# Crystals that contain silicon: computed bulk modulus, band gap and estimated Vickers hardness

We calculate the bulk modulus, band gap and estimated Vickers hardness of 15 crystals that contain silicon with GFN1-xTB, using tblite 0.8.0, and collect the results in the table below.

```json
[
  {"crystal": "Si7Sn (P-43m)", "bulk modulus (GPa)": 85.2, "band gap (eV)": 0.000, "estimated Vickers hardness (GPa)": 5.9},
  {"crystal": "Si3Ge2SnC2 (P3m1)", "bulk modulus (GPa)": 98.8, "band gap (eV)": 0.000, "estimated Vickers hardness (GPa)": 5.8},
  {"crystal": "Si3GeC4 (P-43m)", "bulk modulus (GPa)": 194.1, "band gap (eV)": 2.224, "estimated Vickers hardness (GPa)": 19.7},
  {"crystal": "Si4Ge3C (P-43m)", "bulk modulus (GPa)": 99.6, "band gap (eV)": 0.000, "estimated Vickers hardness (GPa)": 7.0},
  {"crystal": "SiGe7 (Amm2)", "bulk modulus (GPa)": 66.1, "band gap (eV)": 0.000, "estimated Vickers hardness (GPa)": 4.0},
  {"crystal": "Si6SnC (R3m)", "bulk modulus (GPa)": 97.8, "band gap (eV)": 0.000, "estimated Vickers hardness (GPa)": 4.7},
  {"crystal": "SiGe3C4 (P-43m)", "bulk modulus (GPa)": 173.2, "band gap (eV)": 2.993, "estimated Vickers hardness (GPa)": 17.5},
  {"crystal": "SiC3 (P-4m2)", "bulk modulus (GPa)": 314.3, "band gap (eV)": 1.994, "estimated Vickers hardness (GPa)": 33.5},
  {"crystal": "Si5Ge3 (P-43m)", "bulk modulus (GPa)": 79.1, "band gap (eV)": 0.245, "estimated Vickers hardness (GPa)": 6.2},
  {"crystal": "SiGe (Pm)", "bulk modulus (GPa)": 76.7, "band gap (eV)": 0.164, "estimated Vickers hardness (GPa)": 5.8},
  {"crystal": "Si4GeC5 (I-4m2)", "bulk modulus (GPa)": 196.8, "band gap (eV)": 2.026, "estimated Vickers hardness (GPa)": 19.9},
  {"crystal": "Si5CN8 (I-4)", "bulk modulus (GPa)": 240.7, "band gap (eV)": 2.914, "estimated Vickers hardness (GPa)": 17.2},
  {"crystal": "Si7Ge3 (R3m)", "bulk modulus (GPa)": 80.8, "band gap (eV)": 0.419, "estimated Vickers hardness (GPa)": 6.5},
  {"crystal": "Si5Ge6Sn (C2)", "bulk modulus (GPa)": 75.8, "band gap (eV)": 0.373, "estimated Vickers hardness (GPa)": 5.5},
  {"crystal": "Si7Sn (I-42m)", "bulk modulus (GPa)": 86.1, "band gap (eV)": 0.000, "estimated Vickers hardness (GPa)": 6.1}
]
```

Crystals with a higher estimated Vickers hardness mostly have a higher bulk modulus as well. A case that does not fit is the comparison of Si5Ge3 (estimated Vickers hardness 6.2 GPa, bulk modulus 79.1 GPa) with Si6SnC (estimated Vickers hardness 4.7 GPa, bulk modulus 97.8 GPa), where the higher estimated Vickers hardness is accompanied by a lower bulk modulus.

The largest value of the estimated Vickers hardness belongs to SiC3 (33.5 GPa) and the smallest to SiGe7 (4.0 GPa). Averaging over the 8 crystals that contain carbon, we obtain an estimated Vickers hardness of 15.7 GPa. The remaining crystals average 5.7 GPa.